# Computed values of shear modulus, mean nearest-neighbour distance, Debye temperature and minimum optical phonon frequency for crystals of space group Pmm2

This table gives calculated values of the shear modulus, mean nearest-neighbour distance, Debye temperature and minimum optical phonon frequency for 10 crystals of space group Pmm2, with every calculation done in MACE at the MACE-MPA-0 level.

| crystal | shear modulus (GPa) | mean nearest-neighbour distance (Å) | elastic Debye temperature (K) | min. optical phonon at Γ (cm⁻¹) |
|---|---|---|---|---|
| SrCaNb2O6 | 60.2 | 2.146 | 484.7 | 58.2 |
| ZrHf2CrN4 | 110.2 | 2.186 | 485.6 | 85.4 |
| Ta2WMoN4 | 160.7 | 2.187 | 519.7 | 85.4 |
| KLaHf2O6 | 78.4 | 2.192 | 445.5 | 42.7 |
| Al2Ni6BiSb | 44.0 | 2.418 | 315.4 | 33.9 |
| MgZn3Se4 | 22.9 | 2.505 | 257.5 | 54.2 |
| TaZn2SbAs4 | 13.7 | 2.516 | 173.5 | 40.5 |
| MgCd2HgSe4 | 13.9 | 2.649 | 174.0 | 25.9 |
| AlPt2Mo | 82.2 | 2.717 | 326.5 | 56.4 |
| AlAg6Pb | 16.7 | 2.893 | 165.8 | 38.2 |

The Debye temperature and the shear modulus appear to be linked, since a higher Debye temperature generally comes with a higher shear modulus in this set. When SrCaNb2O6 and AlPt2Mo are compared, the tendency is reversed: SrCaNb2O6 has the higher Debye temperature, 484.7 K against 326.5 K, yet its shear modulus is lower, 60.2 GPa against 82.2 GPa. The two ends of the range of Debye temperature are Ta2WMoN4, with the highest Debye temperature of 519.7 K, and AlAg6Pb, with the lowest Debye temperature of 165.8 K.